### Calculated birefringence, maximum zone-centre phonon frequency without LO shift and refractive index of crystals that contain gallium

This table gives calculated values of birefringence, maximum zone-centre phonon frequency without LO shift and refractive index for 6 crystals that contain gallium. The calculations were done with r2SCAN in the unnamed code. The mean atomic mass in the table is not a result of the calculations. It follows directly from the chemical formula.

| crystal | structure | mean atomic mass (u) | birefringence, extraordinary less ordinary index | max. phonon at Γ, no LO shift (cm⁻¹) | long-wavelength refractive index |
|---|---|---|---|---|---|
| YAl3Ga2N6 | P3m1 | 33 | -0.063 | 843.0 | 2.296 |
| ScAl3Ga2N6 | P3m1 | 29 | 0.002 | 830.1 | 2.240 |
| Ga2CdO4 | spinel | 45 | 0.000 | 720.8 | 2.027 |
| Sc2GaInO6 | R3 | 37 | -0.053 | 649.7 | 2.079 |
| GaAgSiSe4 | I-4 | 75 | -0.007 | 420.1 | 2.557 |
| KMg2GaS4 | I-42m | 36 | -0.037 | 360.0 | 2.037 |

Sorting the table by refractive index does not put the birefringence into any recognisable order.